Listed are 9 iron-doped crystals with their maximum gap near the Fermi level and maximum atomic spin moment, as calculated in VASP 6.6.1 with HSE06. Before these calculations, the structures had been relaxed with r2SCAN.

| crystal | crystal structure | defect | max. gap near the Fermi level (eV) | max. spin moment of an atom (μB) |
|---|---|---|---|---|
| LiO | P6_3/mmc | Fe-doped, cell of 72 atoms | 1.589 | 0.64 |
| In2S3 | R-3c | Fe-doped, cell of 40 atoms | 1.573 | 3.95 |
| GaInP2 | Cm | Fe-doped, cell of 32 atoms | 1.409 | 3.71 |
| TiPN3 | Amm2 | Fe-doped, cell of 30 atoms | 1.393 | 3.32 |
| Cu2ZnSnS4 | I-42m | Fe-doped, cell of 32 atoms | 1.111 | 3.82 |
| WO3 | P4/ncc | Fe-doped, cell of 32 atoms | 0.925 | 2.08 |
| Zn3Hg2Se5 | R3m | Fe-doped, cell of 30 atoms | 0.747 | 3.55 |
| InN | wurtzite | Fe-doped, cell of 36 atoms | 0.722 | 4.03 |
| PdS | P4_2/m | Fe-doped, cell of 32 atoms | 0.666 | 2.11 |

The largest maximum gap near the Fermi level was found for Fe-doped LiO, at 1.589 eV. The smallest maximum gap near the Fermi level was that of Fe-doped PdS, at 0.666 eV. In this set, maximum atomic spin moment and maximum gap near the Fermi level appeared unrelated.